Table 1 lists the electron affinity, ionisation energy and minimum direct gap of 13 films with (110) faces, calculated at the PBE0@PBE level with GPAW. Structural relaxation had been carried out beforehand with PBEsol.

```json
[
  {"crystal": "CsI(110)", "crystal structure": "CsCl type", "film": "12.7 Å", "electron affinity (eV)": 0.875, "ionisation energy (eV)": 6.0, "minimum direct gap (eV)": 5.2},
  {"crystal": "MgO(110)", "crystal structure": "rock salt", "film": "13.4 Å", "electron affinity (eV)": 1.919, "ionisation energy (eV)": 6.4, "minimum direct gap (eV)": 4.5},
  {"crystal": "Rb4HCl3(110)", "crystal structure": "P4/mmm", "film": "16.2 Å", "electron affinity (eV)": 0.505, "ionisation energy (eV)": 5.0, "minimum direct gap (eV)": 4.7},
  {"crystal": "AlIn2N3(110)", "crystal structure": "–", "film": "11 Å, Al at the surface", "electron affinity (eV)": 4.665, "ionisation energy (eV)": 6.5, "minimum direct gap (eV)": 1.8},
  {"crystal": "ZnSe(110)", "crystal structure": "zinc blende", "film": "8.0 Å", "electron affinity (eV)": 3.137, "ionisation energy (eV)": 6.8, "minimum direct gap (eV)": 3.6},
  {"crystal": "BAs(110)", "crystal structure": "zinc blende", "film": "10.1 Å", "electron affinity (eV)": 4.057, "ionisation energy (eV)": 5.8, "minimum direct gap (eV)": 3.1},
  {"crystal": "AgI(110)", "crystal structure": "rock salt", "film": "12.7 Å", "electron affinity (eV)": 3.726, "ionisation energy (eV)": 6.3, "minimum direct gap (eV)": 2.6},
  {"crystal": "BaS(110)", "crystal structure": "rock salt", "film": "9.1 Å", "electron affinity (eV)": 1.114, "ionisation energy (eV)": 5.0, "minimum direct gap (eV)": 3.9},
  {"crystal": "InP(110)", "crystal structure": "zinc blende", "film": "18.7 Å", "electron affinity (eV)": 3.674, "ionisation energy (eV)": 5.9, "minimum direct gap (eV)": 2.2},
  {"crystal": "HfSiO4(110)", "crystal structure": "F-43m", "film": "8.7 Å", "electron affinity (eV)": 4.274, "ionisation energy (eV)": 7.6, "minimum direct gap (eV)": 3.3},
  {"crystal": "NaC(110)", "crystal structure": "I4_1/acd", "film": "11.8 Å", "electron affinity (eV)": 1.083, "ionisation energy (eV)": 6.3, "minimum direct gap (eV)": 5.2},
  {"crystal": "C(110)", "crystal structure": "diamond", "film": "5.0 Å, H-capped", "electron affinity (eV)": 0.606, "ionisation energy (eV)": 4.4, "minimum direct gap (eV)": 3.8},
  {"crystal": "Ga5B2N7(110)", "crystal structure": "–", "film": "11 Å, B at the surface", "electron affinity (eV)": 4.154, "ionisation energy (eV)": 7.5, "minimum direct gap (eV)": 3.6}
]
```

Across the table, minimum direct gap and electron affinity broadly move in opposite directions. For HfSiO4(110) and InP(110), the trend does not hold: the minimum direct gap is 3.3 eV for HfSiO4(110) and 2.2 eV for InP(110), whereas the electron affinity is 4.274 eV and 3.674 eV, respectively, so the electron affinity of HfSiO4(110) is larger.